### Crystals of space group I4/mmm: volume per atom, bulk modulus and Young's modulus

Listed below are the volume per atom, bulk modulus and Young's modulus of 17 crystals of space group I4/mmm, as calculated with PBEsol in VASP.

| crystal | volume per atom (Å³) | bulk modulus (GPa) | Young's modulus (GPa) |
|---|---|---|---|
| SrLi2Ga2 | 21.4 | 32 | 47.9 |
| TiW2 | 15.6 | 229 | 178.5 |
| Al4CuMo | 17.4 | 111 | 176.5 |
| Cr2Ga | 12.1 | 211 | 274.1 |
| CuAuSn | 17.7 | 109 | 93.0 |
| SnPb2Se3 | 27.7 | 54 | 77.2 |
| HfNb2N3 | 10.8 | 302 | 351.4 |
| TiV2N3 | 8.8 | 318 | 429.0 |
| NiRu2Si6 | 14.2 | 176 | 106.9 |
| CaRh2P2 | 15.3 | 151 | 203.9 |
| Mg3Pb2As2O2 | 18.3 | 69 | 106.3 |
| LaOs2Si2 | 17.5 | 152 | 212.2 |
| Ba2TiO4 | 15.2 | 115 | 151.8 |
| BaBe2P2 | 17.4 | 72 | 124.5 |
| Pb5Se3S2 | 27.4 | 56 | 78.8 |
| KAgO | 21.6 | 33 | 36.9 |
| YSc2AlN4 | 11.4 | 201 | 343.1 |

At the top end of the bulk modulus range stands TiV2N3 with 318 GPa. The bottom end is SrLi2Ga2 with 32 GPa. Sorting by Young's modulus brings out a trend: the bulk modulus is mostly higher where the Young's modulus is higher, even if not in every case.

Against this tendency, Al4CuMo has a higher Young's modulus than NiRu2Si6 (176.5 GPa against 106.9 GPa) but a lower bulk modulus (111 GPa against 176 GPa). Similar Young's modulus (178.5 GPa for TiW2, 176.5 GPa for Al4CuMo) goes here with a clearly different bulk modulus (229 GPa and 111 GPa). Averaged over the 3 crystals that contain nitrogen, the bulk modulus is 274 GPa, against 112 GPa for the rest.